Results for crystals that contain fluorine: band gap, density and volume per atom

Below are 8 crystals that contain fluorine with their band gap, density and volume per atom, as calculated in the unnamed code with PBE.

```
crystal         structure  band gap (eV)  density (g/cm³)  volume per atom (Å³)
NaF                P3_212            4.9              2.2                  15.5
KF              rock salt            6.0              2.4                  19.9
NaF                   R3m            5.5              2.4                  14.3
HF              CsCl type            0.0              2.7                   6.2
RbGeF3   cubic perovskite            2.0              3.9                  18.1
Y3F2               I4/mmm            0.0              4.5                  22.7
Zr2F3                R-3m            0.0              4.6                  17.5
ZnPbF                Pmmn            0.0              7.7                  20.9
```

On the whole, the band gap and the density move in opposite directions: a larger band gap tends to come with a lower density. KF and NaF (P3_212) go the other way. Although the band gap of KF (6.0 eV) is larger than that of NaF (P3_212) (4.9 eV), the density of KF (2.4 g/cm³) is higher than that of NaF (P3_212) (2.2 g/cm³).

PBE usually gives volumes slightly larger than measured ones, so the densities come out slightly too low.